For 13 sheets that contain scandium, we collect here the mean nearest-neighbour distance and band gap as obtained from PBEsol calculations carried out in the unnamed plane-wave code.

```
crystal        mean nearest-neighbour distance (Å)  band gap (eV)
Sc3GaTe5Se                                  2.7676            0.0
Sc5SbSe9                                    2.6348            1.1
ScSb3Te5Se                                  2.8737            0.7
Sc2As2Te2SeS3                               2.5016            1.1
Sc2SnTe4                                    2.9273            0.5
ScBiSb2S6                                   2.5932            0.9
ScBiSb2Se6                                  2.7303            0.8
ScTe3                                       2.8212            0.0
Sc4GeSnTe4Se4                               2.7064            0.2
Sc3BiTe5Se                                  2.8043            0.7
Sc4Sb4TeSe8S3                               2.6735            1.1
ScSbSe2S                                    2.6593            1.2
ScSbTeSe2                                   2.7903            0.6
```

A similar mean nearest-neighbour distance does not guarantee a similar band gap. For ScTe3 and Sc3BiTe5Se, the mean nearest-neighbour distances are 2.8212 Å and 2.8043 Å, while the band gaps are 0.0 eV and 0.7 eV. On the whole, the band gap is smaller where the mean nearest-neighbour distance is larger, although the trend is not strict.

An example of an exception is provided by ScSb3Te5Se and Sc3GaTe5Se. The mean nearest-neighbour distance is larger for ScSb3Te5Se (2.8737 Å) than for Sc3GaTe5Se (2.7676 Å), but the band gap is larger for ScSb3Te5Se, at 0.7 eV against 0.0 eV. For the 4 entries that contain sulfur, the mean band gap comes to 1.1 eV. The other entries average 0.5 eV.